This table records the calculated electron affinity, ionisation energy and minimum direct gap for 9 films that contain calcium. All calculations were done with r2SCAN in GPAW.

```
crystal         crystal structure    film  electron affinity (eV)  ionisation energy (eV)  minimum direct gap (eV)
CaCd2P2(11-20)              P-3m1   4.3 Å                    3.37                    4.80                     1.43
Ca2PI(11-20)                 R-3m  12.9 Å                    2.16                    3.95                     1.84
CaC2(110)                  I4/mmm  10.8 Å                    3.33                    5.17                     2.14
SrCaTe2(110)               P4/mmm  19.4 Å                    2.58                    4.75                     2.17
Ba2CaMoO6(110)              Fm-3m  11.8 Å                    2.75                    5.09                     2.47
CaSe(001)               rock salt   5.9 Å                    2.18                    5.13                     2.95
Ca3H2I4(100)               I4/mmm   4.5 Å                    3.35                    6.52                     3.24
CaMoO4(001)                I4_1/a  11.3 Å                    4.06                    7.71                     3.65
CaH2(010)                    Pnma   5.3 Å                    0.86                    4.74                     3.95
```

- Across the table, the ionisation energy was generally higher for crystals whose electron affinity was larger.
- Against this tendency, CaCd2P2(11-20) had a larger electron affinity than CaC2(110) (3.37 eV against 3.33 eV) but an ionisation energy that was lower (4.80 eV against 5.17 eV).
- For CaCd2P2(11-20) and Ca3H2I4(100), the electron affinity was almost the same (3.37 eV and 3.35 eV), while the ionisation energy was clearly different (4.80 eV and 6.52 eV).
- Of the crystals in the table, CaMoO4(001) had the highest ionisation energy, at 7.71 eV, and Ca2PI(11-20) the lowest ionisation energy, at 3.95 eV.